The values of distance to the site's neighbours and change in volume per atom shown here for 18 point defects in crystals that contain zinc were obtained from calculations with LDA, run in GPAW.

```json
[
  {"crystal": "ZnO", "crystal structure": "wurtzite", "defect": "25% Al", "mean distance to neighbours (Å)": 1.8189, "change in volume (%)": 5.02},
  {"crystal": "Zn5TeSe4", "crystal structure": "R3m", "defect": "Bi-doped, cell of 30 atoms", "mean distance to neighbours (Å)": 2.8579, "change in volume (%)": 3.31},
  {"crystal": "Zn4CdSe2S3", "crystal structure": "R3m", "defect": "Br-doped, cell of 30 atoms", "mean distance to neighbours (Å)": 2.6025, "change in volume (%)": 2.38},
  {"crystal": "ZnCdPF", "crystal structure": "P-6m2", "defect": "Se-doped, cell of 32 atoms", "mean distance to neighbours (Å)": 2.5196, "change in volume (%)": 1.49},
  {"crystal": "ZnCd3S4", "crystal structure": "P-43m", "defect": "12.5% In", "mean distance to neighbours (Å)": 2.5091, "change in volume (%)": 1.32},
  {"crystal": "Zn3CdHg2Te6", "crystal structure": "P3m1", "defect": "Al-doped, cell of 36 atoms", "mean distance to neighbours (Å)": 2.6843, "change in volume (%)": 1.10},
  {"crystal": "Zn3CdTe2S2", "crystal structure": "Cmm2", "defect": "16.7% Ga, −2% biaxial strain in the (010) plane", "mean distance to neighbours (Å)": 2.5360, "change in volume (%)": 0.62},
  {"crystal": "Li4Zn4AsP3", "crystal structure": "P-43m", "defect": "Al-doped, cell of 24 atoms", "mean distance to neighbours (Å)": 2.7074, "change in volume (%)": 0.60},
  {"crystal": "ZnSnP2", "crystal structure": "I-42d", "defect": "Au-doped, cell of 32 atoms", "mean distance to neighbours (Å)": 2.3872, "change in volume (%)": 0.52},
  {"crystal": "MgZn3Cd2O6", "crystal structure": "P3m1", "defect": "In-doped, cell of 36 atoms", "mean distance to neighbours (Å)": 2.0547, "change in volume (%)": 0.34},
  {"crystal": "MgZnO2", "crystal structure": "P3m1", "defect": "16.7% N", "mean distance to neighbours (Å)": 1.9688, "change in volume (%)": 0.22},
  {"crystal": "ZnS", "crystal structure": "P6_3mc", "defect": "25% Al, +0.5% biaxial strain in the (0001) plane", "mean distance to neighbours (Å)": 2.2791, "change in volume (%)": -0.22},
  {"crystal": "Mg2Zn3CdTe6", "crystal structure": "P3m1", "defect": "16.7% Sb", "mean distance to neighbours (Å)": 2.6044, "change in volume (%)": -0.54},
  {"crystal": "MgZnGe2O6", "crystal structure": "R3", "defect": "Al-doped, cell of 40 atoms", "mean distance to neighbours (Å)": 1.9022, "change in volume (%)": -0.59},
  {"crystal": "ZnCdTe2", "crystal structure": "P-4m2", "defect": "12.5% Ag", "mean distance to neighbours (Å)": 2.6756, "change in volume (%)": -1.08},
  {"crystal": "ZnIn2S4", "crystal structure": "spinel", "defect": "25% Mg", "mean distance to neighbours (Å)": 2.5246, "change in volume (%)": -2.41},
  {"crystal": "ZnSnSb2", "crystal structure": "I-42d", "defect": "25% Al", "mean distance to neighbours (Å)": 2.6446, "change in volume (%)": -2.69},
  {"crystal": "ZnHg3Te4", "crystal structure": "P-4m2", "defect": "16.7% Cu", "mean distance to neighbours (Å)": 2.5009, "change in volume (%)": -4.84}
]
```

Within this set, there is no evident tendency linking distance to the site's neighbours with change in volume per atom. Se-doped ZnCdPF and ZnHg3Te4 with 16.7% Cu have nearly the same distance to the site's neighbours (2.5196 Å and 2.5009 Å), yet their changes in volume per atom differ clearly: 1.49 % and -4.84 %.